# Calculated outward shift of the neighbours, defect formation energy and maximum gap near the Fermi level of point defects in crystals that contain silicon

The table lists the outward shift of the neighbours, defect formation energy and maximum gap near the Fermi level of 6 point defects in crystals that contain silicon. All values were calculated with PBE in GPAW.

| crystal | crystal structure | defect | mean outward shift of neighbours (Å) | defect formation energy (eV) | max. gap near the Fermi level (eV) |
|---|---|---|---|---|---|
| Ge2SiN4 | Cc | Ge-on-Si antisite, cell of 28 atoms | 0.10 | 2.22 | 2.207 |
| SiC | wurtzite | Si-on-C antisite, +1.5% biaxial strain in the (0001) plane, cell of 36 atoms | 0.25 | 4.21 | 1.823 |
| Si3Ge3N8 | R-3m | Ge-on-Si antisite (4-fold site), cell of 28 atoms | 0.07 | 1.88 | 1.848 |
| SiGe | Imm2 | Si-on-Ge antisite (site 4 of 5), cell of 50 atoms | -0.04 | -0.08 | 0.383 |
| GeSiC2 | P-4m2 | Si-on-C antisite, cell of 32 atoms | 0.24 | 3.00 | 0.852 |
| Si7Ge | Cm | Ge-on-Si antisite (site 7 of 7), cell of 32 atoms | 0.04 | -0.17 | 0.365 |

Sort the crystals by defect formation energy. The outward shift of the neighbours then mostly grows as well. So a higher defect formation energy tends to mean a larger outward shift of the neighbours. Compare the Si-on-Ge antisite in SiGe and the Ge-on-Si antisite in Si7Ge. The defect formation energy is higher for the Si-on-Ge antisite in SiGe, -0.08 eV against -0.17 eV. Still, the outward shift of the neighbours of the Si-on-Ge antisite in SiGe is smaller, -0.04 Å against 0.04 Å. Of all the crystals, the Si-on-C antisite in SiC has the largest outward shift of the neighbours. It is 0.25 Å. At the other end stands the Si-on-Ge antisite in SiGe, with -0.04 Å.

We treat neutral defects only. Atoms are exchanged with the pure elements, and the energies are given on that basis.